# Minimum direct gap, effective hole mass and formation energy of crystals that contain silicon

The minimum direct gap, effective hole mass and formation energy of 10 crystals that contain silicon were calculated with PBE in Quantum ESPRESSO, and the results are collected in the following table.

```
crystal,structure,minimum direct gap (eV),hole mass (mₑ),formation energy (eV/atom)
Si9Sn,I-4,1.2,0.2,0.045
Si13Ge,R3m,1.3,0.2,0.006
LuTaSi2O8,I-4,3.6,1.6,-2.902
TiSi4C5,R3m,1.4,0.8,-0.199
HfSi2SnO8,Pmmm,1.8,2.0,-2.288
Ge2SiN4,P2_1/m,2.7,1.4,-0.377
Hf2SiN4,I-42d,1.8,1.0,-1.393
SiGeO4,P2_1/c,2.7,1.3,-2.076
TiSiO4,I4_1md,1.6,1.7,-2.738
Si4SnC5,Cm,1.4,0.6,-0.006
```

Formation energy and minimum direct gap are negatively correlated in this set: crystals whose formation energy is higher mostly have a smaller minimum direct gap. This does not apply to every pair. Ge2SiN4 has a higher formation energy than TiSiO4 (-0.377 eV/atom and -2.738 eV/atom) and nevertheless a larger minimum direct gap (2.7 eV and 1.6 eV).

With 3.6 eV, LuTaSi2O8 has the largest minimum direct gap of all entries, whereas the minimum direct gap of Si9Sn, 1.2 eV, is the smallest. Averaged over the 4 crystals that contain oxygen, the minimum direct gap is 2.4 eV. For the remaining crystals the mean is 1.6 eV.